Calculated Fermi velocity, density of states near the Fermi level and formation energy for a set of crystals that contain mercury

Using PBEsol within VASP, we calculated the Fermi velocity, density of states near the Fermi level and formation energy of 8 crystals that contain mercury. The results are collected in the table.

```
crystal   structure  mean Fermi velocity (×10⁵ m/s)  DOS within 0.2 eV of the Fermi level (states/eV per atom)  formation energy (eV/atom)
HgSnTeSe       Pmm2                             6.9                                                       0.22                       −0.20
HgSnTeS        Pmm2                             5.9                                                       0.18                       −0.18
Hg2Pd        P4/mmm                             8.1                                                       0.37                       −0.18
HgZnTe2        R-3m                             6.6                                                       0.57                       −0.11
Hg2AsI         R-3m                             5.9                                                       0.46                       −0.05
Ni2HgGe     Heusler                             5.3                                                       0.55                        0.03
ScVHg          I4mm                             2.4                                                       0.94                        0.06
HgSnN2          R3m                             2.0                                                       0.24                        0.58
```

Among the crystals considered, HgSnN2 has the highest formation energy (0.58 eV/atom), while HgSnTeSe has the lowest (−0.20 eV/atom). The formation energy generally runs counter to the Fermi velocity, being lower in crystals whose Fermi velocity is higher. A counterexample is given by HgZnTe2 and HgSnTeS. With a Fermi velocity of 6.6 ×10⁵ m/s, HgZnTe2 exceeds HgSnTeS (5.9 ×10⁵ m/s) in this respect, but its formation energy, −0.11 eV/atom, is higher than the −0.18 eV/atom found for HgSnTeS. The mean formation energy is −0.16 eV/atom for the 3 crystals that contain tellurium and 0.09 eV/atom for all others.